## A table of band gap, effective hole mass and effective electron mass for crystals of space group P3m1

The table lists the band gap, effective hole mass and effective electron mass of 7 crystals of space group P3m1. All values were calculated with optB86b-vdW in VASP 6.6.1.

```
crystal	band gap (eV)	hole mass (mₑ)	electron mass (mₑ)
Hf3Se2S4	0.5	0.307	0.54
AlBN2	4.2	0.830	0.50
MgPbS2	1.1	0.654	0.50
AlBSbP	0.7	0.267	0.27
GaAlN2	2.8	0.658	0.24
InAlN2	0.9	0.403	0.14
Ga4TeSeS2	0.3	0.254	0.13
```

The band gap is largest for AlBN2, at 4.2 eV, and smallest for Ga4TeSeS2, at 0.3 eV. In most cases, a larger effective hole mass goes with a larger band gap. An exception is Hf3Se2S4. Its effective hole mass of 0.307 mₑ is larger than the 0.267 mₑ of AlBSbP. Its band gap of 0.5 eV is smaller than the 0.7 eV of AlBSbP. Compare MgPbS2 and GaAlN2. Their effective hole masses, 0.654 mₑ and 0.658 mₑ, are almost equal. Their band gaps, 1.1 eV and 2.8 eV, are clearly different.